### Overview of ionisation energy and electron affinity for films that contain tin

Here we collect 13 films that contain tin and their ionisation energy and electron affinity. Every value was calculated with PBE+D3(BJ), using CP2K 2026.2. Before these calculations, all structures were relaxed with PBEsol.

```
crystal              crystal structure                    film  ionisation energy (eV)  electron affinity (eV)
Li2SnN2(10-11)                   P-3m1                   5.0 Å                     3.2                   2.010
Ca2SnO4(010)                      Pbam                  14.5 Å                     5.2                   2.510
Mg5Zn3Sn2O10(11-20)                  –  8 Å, Sn at the surface                     5.0                   2.562
SiGe3Sn2(010)                       Cm         6.3 Å, H-capped                     4.8                   3.416
Ge3Sn(10-10)                     P-3m1        14.4 Å, H-capped                     4.3                   4.122
Ge2Sn(100)                        C2/m        12.6 Å, H-capped                     4.4                   4.123
GeSn(0001)                        R-3m        14.1 Å, H-capped                     4.6                   4.481
Si2GeSnC2(11-20)                  P3m1                   5.2 Å                     4.6                   4.516
Cd2SnO4(010)                      Pbam                   5.0 Å                     5.6                   4.699
Cu2SnS3(010)                        Cc                  17.1 Å                     5.0                   4.873
GeSnO4(001)                    P-42_1m                  12.2 Å                     5.8                   5.752
Sn3N4(0001)                     P6_3/m                   8.6 Å                     5.8                   5.766
Ge2SnO6(001)                      C2/c                   8.0 Å                     7.1                   6.073
```

In terms of electron affinity, Li2SnN2(10-11) sits at the low end with 2.010 eV and Ge2SnO6(001) at the high end with 6.073 eV. There is a rough trend that the electron affinity is larger where the ionisation energy is higher. Ca2SnO4(010) and GeSn(0001) go the other way. Although the ionisation energy of Ca2SnO4(010) (5.2 eV) is higher than that of GeSn(0001) (4.6 eV), the electron affinity of Ca2SnO4(010) (2.510 eV) is smaller than that of GeSn(0001) (4.481 eV).